### Calculated volumes per atom of crystals of space group Cmmm that contain oxygen

Listed below are the calculated volumes per atom of 19 crystals of space group Cmmm that contain oxygen. The calculations were done with PBE in VASP 6.6.1. The column with the mean atomic mass contains no calculated values. These follow from the formula of each crystal.

| crystal | mean atomic mass (u) | volume per atom (Å³) |
|---|---|---|
| SiGeO4 | 27.5 | 8.85 |
| Sb2TeO4 | 62.2 | 17.42 |
| Ge3SnO8 | 38.7 | 10.44 |
| Ta2SiO3 | 73.0 | 13.32 |
| MgCd3O4 | 53.2 | 12.70 |
| LaHfO | 111.1 | 19.73 |
| Rb3NaO2 | 51.9 | 28.96 |
| BaZr2O3 | 61.3 | 17.77 |
| SnSiO4 | 35.1 | 10.20 |
| BaHf2O4 | 79.8 | 16.02 |
| Ga2O | 51.8 | 18.82 |
| MgZn5O6 | 37.3 | 10.07 |
| SnBi2O | 138.2 | 23.37 |
| TeO5 | 34.6 | 15.49 |
| Sn2TeO2 | 79.4 | 23.79 |
| LiTaO2 | 55.0 | 14.73 |
| Sn2TeO3 | 68.8 | 17.94 |
| Ti3SiO8 | 25.0 | 9.98 |
| Li3ZrO | 25.6 | 14.32 |

The largest volume per atom in the table belongs to Rb3NaO2, with 28.96 Å³, and the smallest volume per atom to SiGeO4, with 8.85 Å³. Looking down the table, one sees that the volume per atom mostly follows the mean atomic mass: crystals with a higher mean atomic mass usually have a larger volume per atom. The trend does not hold for BaHf2O4 and Rb3NaO2. Although BaHf2O4 has the higher mean atomic mass of the two (79.8 u against 51.9 u), its volume per atom is smaller than that of Rb3NaO2 (16.02 Å³ against 28.96 Å³). Although the mean atomic mass of Rb3NaO2 (51.9 u) is close to that of Ga2O (51.8 u), the two differ clearly in volume per atom, with 28.96 Å³ and 18.82 Å³.